Change in volume per atom, distance to the site's neighbours and maximum gap near the Fermi level for a set of point defects in crystals that contain boron

This entry records calculated change in volume per atom, distance to the site's neighbours and maximum gap near the Fermi level for 15 point defects in crystals that contain boron. All values were obtained with PBE as implemented in VASP.

```
crystal,crystal structure,defect,change in volume (%),mean distance to neighbours (Å),max. gap near the Fermi level (eV)
Ca3BN3,P4/mmm,"O-doped, cell of 28 atoms",1.00,1.33,0.25
GaB4P5,Cm,"Si-doped, cell of 30 atoms",0.09,2.06,0.28
AlBAs2,R3m,"Si-doped, cell of 28 atoms",3.34,2.48,0.29
AlGa3B2P6,Pm,8.33% C,-4.33,1.89,0.59
B2SbAs,P-4m2,"Ge-doped, cell of 32 atoms",-1.78,2.11,0.88
GaBP2,R3m,"14.3% Zn, +1.6% biaxial strain in the (0001) plane",1.50,2.38,0.91
BAs,wurtzite,"Te-doped, cell of 36 atoms",1.82,2.25,1.04
BP,wurtzite,"As-doped, cell of 36 atoms",0.97,2.05,1.08
GaBO3,R-3c,16.7% N,2.42,1.46,2.01
B6As,R-3m,"Si-doped, cell of 28 atoms",3.90,2.05,2.03
AlBO3,R-3c,4.17% P,5.30,1.80,2.04
InBO3,R-3c,12.5% Si,3.12,1.61,2.15
LuBO3,R-3c,"Ge-doped, cell of 30 atoms",2.84,1.81,2.25
CaSnB2O6,R-3,"Al-doped, cell of 40 atoms",-2.03,1.96,3.78
BN,wurtzite,"O-doped, cell of 36 atoms",0.70,1.68,5.07
```

The change in volume per atom ranges from -4.33 % for AlGa3B2P6 with 8.33% C to 5.30 % for AlBO3 with 4.17% P. Within this set, the maximum gap near the Fermi level shows no evident dependence on the change in volume per atom. Taking the 4 crystals that contain phosphorus as a group gives a mean change in volume per atom of -0.44 %, compared with 1.88 % for the rest of the table.